The electron affinity, minimum direct gap and mean nearest-neighbour distance below were calculated for 19 films that contain aluminium with PBEsol, using GPAW.

```json
[
  {"crystal": "Al4AsP3(010)", "crystal structure": "Cm", "film": "5.9 Å", "electron affinity (eV)": 5.24, "minimum direct gap (eV)": 0.3, "mean nearest-neighbour distance (Å)": 2.36},
  {"crystal": "TaAlTeO3(001)", "crystal structure": "–", "film": "10 Å, Te at the surface", "electron affinity (eV)": 4.37, "minimum direct gap (eV)": 0.3, "mean nearest-neighbour distance (Å)": 2.02},
  {"crystal": "AlIn2Sb2As(11-20)", "crystal structure": "P3m1", "film": "6.6 Å", "electron affinity (eV)": 4.67, "minimum direct gap (eV)": 0.4, "mean nearest-neighbour distance (Å)": 2.63},
  {"crystal": "Al5AsP4(100)", "crystal structure": "Imm2", "film": "5.8 Å", "electron affinity (eV)": 5.23, "minimum direct gap (eV)": 0.5, "mean nearest-neighbour distance (Å)": 2.36},
  {"crystal": "Al5As3P2(010)", "crystal structure": "Cm", "film": "5.9 Å", "electron affinity (eV)": 5.19, "minimum direct gap (eV)": 0.5, "mean nearest-neighbour distance (Å)": 2.38},
  {"crystal": "AlBP2(11-20)", "crystal structure": "R3m", "film": "5.3 Å", "electron affinity (eV)": 4.03, "minimum direct gap (eV)": 0.8, "mean nearest-neighbour distance (Å)": 2.01},
  {"crystal": "AlIn2As3(100)", "crystal structure": "I-4m2", "film": "10.5 Å", "electron affinity (eV)": 4.29, "minimum direct gap (eV)": 0.9, "mean nearest-neighbour distance (Å)": 2.54},
  {"crystal": "AlGa3Sb4(11-20)", "crystal structure": "P3m1", "film": "8.6 Å", "electron affinity (eV)": 3.97, "minimum direct gap (eV)": 1.2, "mean nearest-neighbour distance (Å)": 2.63},
  {"crystal": "GaAlAs2(010)", "crystal structure": "Pmc2_1", "film": "13.8 Å", "electron affinity (eV)": 3.91, "minimum direct gap (eV)": 1.2, "mean nearest-neighbour distance (Å)": 2.44},
  {"crystal": "AlGa2As3(010)", "crystal structure": "Imm2", "film": "12.1 Å", "electron affinity (eV)": 4.28, "minimum direct gap (eV)": 1.3, "mean nearest-neighbour distance (Å)": 2.45},
  {"crystal": "Al3As2P(010)", "crystal structure": "Cc", "film": "17.9 Å", "electron affinity (eV)": 4.56, "minimum direct gap (eV)": 1.3, "mean nearest-neighbour distance (Å)": 2.39},
  {"crystal": "Al2Ga3Sb4As(010)", "crystal structure": "Cm", "film": "4.3 Å", "electron affinity (eV)": 3.80, "minimum direct gap (eV)": 1.4, "mean nearest-neighbour distance (Å)": 2.54},
  {"crystal": "Al2BAs3(11-20)", "crystal structure": "P3m1", "film": "3.8 Å", "electron affinity (eV)": 4.00, "minimum direct gap (eV)": 1.5, "mean nearest-neighbour distance (Å)": 2.19},
  {"crystal": "ZnAlSbTe(11-20)", "crystal structure": "R3m", "film": "8.7 Å", "electron affinity (eV)": 3.89, "minimum direct gap (eV)": 1.6, "mean nearest-neighbour distance (Å)": 2.61},
  {"crystal": "Al2BiAs(11-20)", "crystal structure": "P3m1", "film": "4.2 Å", "electron affinity (eV)": 3.69, "minimum direct gap (eV)": 1.6, "mean nearest-neighbour distance (Å)": 2.49},
  {"crystal": "AlInO3(11-20)", "crystal structure": "R3m", "film": "8.1 Å", "electron affinity (eV)": 4.96, "minimum direct gap (eV)": 1.6, "mean nearest-neighbour distance (Å)": 1.90},
  {"crystal": "Al2Ga3As5(010)", "crystal structure": "Cm", "film": "4.0 Å", "electron affinity (eV)": 3.77, "minimum direct gap (eV)": 1.8, "mean nearest-neighbour distance (Å)": 2.41},
  {"crystal": "AlCuS2(110)", "crystal structure": "I-42d", "film": "3.7 Å", "electron affinity (eV)": 3.35, "minimum direct gap (eV)": 2.7, "mean nearest-neighbour distance (Å)": 2.22},
  {"crystal": "Al2SiO5(001)", "crystal structure": "Cmcm", "film": "9.1 Å", "electron affinity (eV)": 2.91, "minimum direct gap (eV)": 5.2, "mean nearest-neighbour distance (Å)": 1.74}
]
```

Crystals with a larger minimum direct gap mostly have a smaller electron affinity. AlInO3(11-20) goes against this: its minimum direct gap is larger than that of AlGa3Sb4(11-20) (1.6 eV against 1.2 eV), yet its electron affinity is larger (4.96 eV against 3.97 eV). The 3 crystals that contain oxygen have a mean minimum direct gap of 2.4 eV, the others one of 1.2 eV.